## Computed ionisation energy and band gap for a set of films with (10-10) faces

This table contains 7 films with (10-10) faces. Their ionisation energy and band gap were not taken from experiment but calculated with LDA in SIESTA. These calculations were performed on structures that had already been relaxed at the r2SCAN level.

| crystal | crystal structure | film | ionisation energy (eV) | band gap (eV) |
|---|---|---|---|---|
| MgZn2Cd3O6(10-10) | P31m | 15.2 Å | 5.75 | 0.740 |
| Zn2CdHg3Se3S3(10-10) | P31m | 12.4 Å | 5.71 | 1.129 |
| YAuO2(10-10) | P6_3/mmc | 12.2 Å | 5.71 | 2.654 |
| InN(10-10) | wurtzite | 15.3 Å | 5.34 | 0.236 |
| GaSb(10-10) | wurtzite | 3.7 Å | 5.07 | 1.245 |
| MgPb3S4(10-10) | R-3m | 5.8 Å | 4.86 | 0.263 |
| SiGe(10-10) | wurtzite | 6.8 Å, H-capped | 4.62 | 1.062 |

Among the listed crystals, the ionisation energy of MgZn2Cd3O6(10-10) is highest and that of SiGe(10-10) is lowest, with 5.75 eV and 4.62 eV respectively. From these values, no systematic dependence of the band gap on the ionisation energy can be identified. A similar ionisation energy does not imply a similar band gap, as seen for MgZn2Cd3O6(10-10) (5.75 eV, 0.740 eV) and YAuO2(10-10) (5.71 eV, 2.654 eV).